Calculated values of volume per atom and density for 9 crystals that contain zirconium follow. Method: SevenNet-l3i5, program: SevenNet. Mean atomic mass needs no calculation. The formula fixes it.

\begin{tabular}{lrrrr}
\hline
crystal & structure & mean atomic mass (u) & volume per atom (Å³) & density (g/cm³) \\
\hline
Zr4CuHg & P4/mmm & 104.84 & 21.243 & 8.195 \\
Zr3HfS8 & Amm2 & 59.05 & 21.179 & 4.630 \\
ZrHfGeSnO8 & Pm & 49.09 & 12.102 & 6.735 \\
SrCaZrHfO6 & F-43m & 49.34 & 14.308 & 5.726 \\
ZrHf2C3 & I4/mmm & 80.71 & 12.774 & 10.491 \\
ZrTi3Si4 & Pmc2\_1 & 43.40 & 15.716 & 4.585 \\
BaZrO3 & I4/mcm & 55.31 & 15.397 & 5.965 \\
ZrTiPb2O6 & Fm-3m & 64.95 & 13.636 & 7.909 \\
ZrIr3B2 & P6/mmm & 114.92 & 13.208 & 14.447 \\
\hline
\end{tabular}

Crystals with a higher mean atomic mass mostly have a higher density as well. Zr3HfS8 and ZrHfGeSnO8 go against this: Zr3HfS8 has the higher mean atomic mass (59.05 u against 49.09 u), yet its density is lower, 4.630 g/cm³ against 6.735 g/cm³. Zr3HfS8 has the heavier atoms but is the less dense of the two. Its atoms take up more room: 21.179 Å³ per atom against 12.102 Å³ for ZrHfGeSnO8. Density is mean atomic mass over volume per atom, so the larger volume outweighs the extra mass. Of all entries, ZrIr3B2 reaches the highest density (14.447 g/cm³), while ZrTi3Si4 has the lowest (4.585 g/cm³).